## Table of mean nearest-neighbour distance, minimum optical phonon frequency and formation energy: crystals of space group P2/m

We calculated mean nearest-neighbour distance, minimum optical phonon frequency and formation energy for 8 crystals of space group P2/m with SevenNet-0, running SevenNet. The values follow. The mean atomic masses are fixed by the formulas and were not calculated.

| crystal | mean nearest-neighbour distance (Å) | min. optical phonon at Γ (cm⁻¹) | mean atomic mass (u) | formation energy (eV/atom) |
|---|---|---|---|---|
| SiGe2SnO8 | 1.8799 | 135.4 | 35.00 | -1.845 |
| EuScMn4P4 | 2.3691 | 96.1 | 54.06 | -0.768 |
| CoCu | 2.4754 | 76.5 | 61.24 | 0.140 |
| ZrNb7 | 2.7910 | 54.6 | 92.70 | 0.050 |
| Sn4Pb2Te3Se3 | 3.0915 | -37.7 | 125.75 | -0.421 |
| Al6CoCu4Ru | 2.4674 | -59.6 | 48.01 | -0.289 |
| CrMo3N4 | 2.1208 | -97.6 | 49.48 | -0.472 |
| HfMo3N4 | 2.1888 | -105.5 | 65.30 | -0.718 |

As a rule, though not in every case, the crystals with a larger mean nearest-neighbour distance also have a higher mean atomic mass. The tendency fails for Al6CoCu4Ru and HfMo3N4: mean nearest-neighbour distance 2.4674 Å against 2.1888 Å, mean atomic mass 48.01 u against 65.30 u. The crystal with the larger mean nearest-neighbour distance, Al6CoCu4Ru, has the lower mean atomic mass. The largest mean nearest-neighbour distance is that of Sn4Pb2Te3Se3, at 3.0915 Å, and the smallest is that of SiGe2SnO8, at 1.8799 Å.

Where the phonon table shows a negative frequency, the frequency is imaginary and the structure is not stable in this form.